### Calculated band gaps of crystals that contain tungsten

Using VASP with mBJ, I obtained the band gaps of 10 crystals that contain tungsten, listed in the table below. All calculations used structures that had previously been relaxed with PBE. I derived the mean atomic mass from the chemical formula, not from the calculations.

\begin{tabular}{lrr}
\hline
crystal & mean atomic mass (u) & band gap (eV) \\
\hline
Ca3WO6 (P2\_1/c) & 40 & 4.131 \\
Na2WO4 (spinel) & 42 & 6.207 \\
LiNbWO6 (R3) & 42 & 3.568 \\
Li2NiW2O8 (P-1) & 44 & 3.499 \\
NbCuWO6 (R3) & 48 & 0.492 \\
Sr2WMoO8 (I-4) & 49 & 4.521 \\
CuWO4 (P-1) & 52 & 2.110 \\
NbAgWO6 (R3) & 53 & 1.953 \\
Li2HfWS6 (R3) & 57 & 1.007 \\
Ag6WSiO8 (R3) & 62 & 1.750 \\
\hline
\end{tabular}

In this set, the band gap is largest for Na2WO4 and smallest for NbCuWO6. Crystals with a larger band gap tend to have a lower mean atomic mass, although the trend is not without exceptions. The tendency does not hold for NbAgWO6 and NbCuWO6. The band gap of NbAgWO6 is larger (1.953 eV, against 0.492 eV for NbCuWO6). Its mean atomic mass is higher (53 u, against 48 u).